Using MACE with MACE-MPA-0, the shear modulus, volume per atom and formation energy were calculated for 11 crystals of space group I-4m2, and the results are gathered in the table.

| crystal | shear modulus (GPa) | volume per atom (Å³) | formation energy (eV/atom) |
|---|---|---|---|
| TaSi2SbO8 | 66 | 11.634 | -2.511 |
| Ga3As2P | 38 | 22.679 | -0.371 |
| LaNbSiGeO8 | 37 | 12.814 | -2.637 |
| YSc2Ga4InN8 | 37 | 13.786 | -0.747 |
| MgTi2Ga | 35 | 17.484 | -0.109 |
| NbAl2Ni | 35 | 14.907 | -0.302 |
| Al5SbAs4 | 32 | 24.468 | -0.406 |
| CeGd2O3 | 25 | 19.515 | -2.810 |
| SmGa2FeNi | 24 | 17.345 | -0.402 |
| AlIn2SbAs2 | 23 | 29.302 | -0.239 |
| Ga2AgAsSe2 | 18 | 25.258 | -0.402 |

At one end of the range sits TaSi2SbO8, with a shear modulus of 66 GPa. At the other end is Ga2AgAsSe2, with 18 GPa. There is a general trend for the shear modulus to be lower where the volume per atom is larger. Still, there are departures from the trend, such as Ga3As2P and NbAl2Ni. Here Ga3As2P has the larger volume per atom, at 22.679 Å³ against 14.907 Å³, while its shear modulus is higher, at 38 GPa against 35 GPa. The 3 crystals that contain oxygen have a mean shear modulus of 43 GPa, compared with 30 GPa for the rest.